**Table of band gap and ionisation energy for films that contain zinc**

The following 9 films that contain zinc were calculated with PBE, using GPAW with local orbitals. For each crystal the table shows the band gap and ionisation energy.

| crystal | crystal structure | film | band gap (eV) | ionisation energy (eV) |
|---|---|---|---|---|
| ZnSnBi2(11-20) | R3m | 4.7 Å | 0.42 | 4.284 |
| CaZn2Sb2(10-11) | P-3m1 | 6.9 Å | 0.59 | 4.317 |
| ZnGeAsP(11-20) | R3m | 4.0 Å | 1.15 | 5.414 |
| Na2ZnGeO4(010) | C2/m | 7.6 Å | 1.25 | 4.296 |
| ZnTe(110) | zinc blende | 13.1 Å | 1.59 | 5.183 |
| Zn4Te2SeS(010) | Cm | 10.4 Å | 1.79 | 5.469 |
| ZnCdTe2(11-20) | P3m1 | 9.0 Å | 1.79 | 5.382 |
| MgZnO2(11-20) | P3m1 | 4.9 Å | 2.15 | 5.730 |
| MgZnF4(100) | Cmmm | 10.1 Å | 4.00 | 8.807 |

The ionisation energy and the band gap tend to go together in this table: a higher ionisation energy usually comes with a larger band gap. The trend does not hold for ZnGeAsP(11-20) and ZnTe(110). The ionisation energy is 5.414 eV for ZnGeAsP(11-20) and 5.183 eV for ZnTe(110), while the band gap is 1.15 eV and 1.59 eV respectively, so the band gap of ZnGeAsP(11-20) is smaller. The ionisation energy ranges from 4.284 eV for ZnSnBi2(11-20) to 8.807 eV for MgZnF4(100).